The table lists the densities of states near the Fermi level of 10 crystals of space group P4/mmm, calculated at the PBE level with GPAW. The crystal structures were relaxed beforehand with PBEsol. The mean atomic mass is fixed by the chemical formula and therefore does not depend on the calculations.

```
crystal    DOS within 0.2 eV of the Fermi level (states/eV per atom)  mean atomic mass (u)
CdHgTeSe                                                        0.36                129.89
TaCo2Rh                                                         0.81                100.43
AgMo3                                                           0.93                 98.93
VZn2Au                                                          0.59                 94.67
TaCo6Mo                                                         0.92                 78.81
Fe6CoPt                                                         0.63                 73.64
Al3Cu2Ir                                                        0.35                 66.71
MnFeNi6                                                         0.74                 57.87
Sr2NbSnO6                                                       0.33                 48.29
VCrCN                                                           0.86                 32.24
```

A comparison of the density of states near the Fermi level with the mean atomic mass yields no discernible pattern across this set. The highest density of states near the Fermi level in the table, 0.93 states/eV per atom, belongs to AgMo3, and the lowest, 0.33 states/eV per atom, to Sr2NbSnO6.